Volume per atom and density of states near the Fermi level of crystals that contain lanthanum

Using the unnamed code, I obtained the volume per atom and density of states near the Fermi level of 11 crystals that contain lanthanum at the PBE level. These calculated values are listed in the table.

| crystal | structure | volume per atom (Å³) | DOS within 0.2 eV of the Fermi level (states/eV per atom) |
|---|---|---|---|
| La2Mn2N3Cl3 | P-6m2 | 20.1 | 0.205 |
| La2ZnNiSb4 | P-4m2 | 25.3 | 0.340 |
| LiLa2NiSb4 | P-4m2 | 25.2 | 0.420 |
| La2ScFeO6 | P4/mmm | 12.5 | 0.430 |
| LaPd2Si2 | I4/mmm | 18.5 | 0.520 |
| LaRu2As2 | I4/mmm | 19.2 | 0.532 |
| LaGa2Ni | Cmmm | 20.1 | 0.728 |
| LaNiSi | I4_1md | 20.5 | 0.772 |
| LiLa2MgAg4 | P4/mmm | 24.0 | 0.797 |
| LaScTe | P4/nmm | 28.1 | 0.908 |
| LaPrV2O6 | P4/mmm | 11.7 | 1.235 |

Across this set, the density of states near the Fermi level does not follow the volume per atom in any clear way. The density of states near the Fermi level ranges from 0.205 states/eV per atom for La2Mn2N3Cl3 to 1.235 states/eV per atom for LaPrV2O6.

Whether all of these crystals can be prepared is not addressed by calculations of this type, and several of them have so far been proposed only on paper.